For 11 crystals that contain nickel, shear modulus and Poisson's ratio were computed with MACE-MPA-0, using MACE 0.3.16, and are collected below.

| crystal | shear modulus (GPa) | Poisson's ratio |
|---|---|---|
| NiCuAg4Sn2 (Pmm2) | 18 | 0.397 |
| CoNi2Ge6 (Immm) | 39 | 0.354 |
| Al8Co2NiPt (P422) | 51 | 0.310 |
| Al3CoNiCu (Amm2) | 55 | 0.324 |
| TiAlNiCu (F-43m) | 60 | 0.325 |
| Al6Ni5Cu (Cmmm) | 64 | 0.327 |
| Ni7PdSi8 (Cm) | 71 | 0.308 |
| Mn2Ni4AuPd (Pmmm) | 74 | 0.302 |
| MnNi2Pt (C2/m) | 79 | 0.299 |
| Fe2Ni3 (C2/m) | 82 | 0.304 |
| CoNiPdPt (P2/m) | 87 | 0.311 |

At the top of the range sits CoNiPdPt, with a shear modulus of 87 GPa. NiCuAg4Sn2 is at the bottom with 18 GPa. As a rule, though with exceptions, the Poisson's ratio is lower in crystals whose shear modulus is higher. Compared with Al8Co2NiPt, Al6Ni5Cu has a higher shear modulus, 64 GPa against 51 GPa, and nevertheless a higher Poisson's ratio, 0.327 against 0.310. Those that contain palladium, 3 in number, average a shear modulus of 77 GPa. For the other crystals the mean is 56 GPa.